# Calculated net spin moment per atom and mean nearest-neighbour distance for crystals that contain manganese

The table lists 8 crystals that contain manganese with their net spin moment per atom and mean nearest-neighbour distance. All values were calculated with r2SCAN in VASP.

```
crystal              net moment per atom (μB)  mean nearest-neighbour distance (Å)
MgMnO2 (P2_1/m)                           0.0                                2.121
MnGaTe2I (P2/m)                           0.0                                2.790
La2MnAlSe6 (Fm-3m)                        0.4                                2.660
NaMnO2 (C2/m)                             1.0                                2.033
MnGaPt2 (Heusler)                         1.1                                2.679
Mn4Co8Pb3Sb (Pm-3m)                       1.4                                2.589
MnCoGe (P6_3/mmc)                         1.4                                2.454
Mn4Hg2SeS5 (P3m1)                         1.7                                2.476
```

Of all entries, MnGaTe2I has the largest mean nearest-neighbour distance (2.790 Å). At the other end stands NaMnO2, with 2.033 Å. Here the mean nearest-neighbour distance does not follow the net spin moment per atom in any clear way.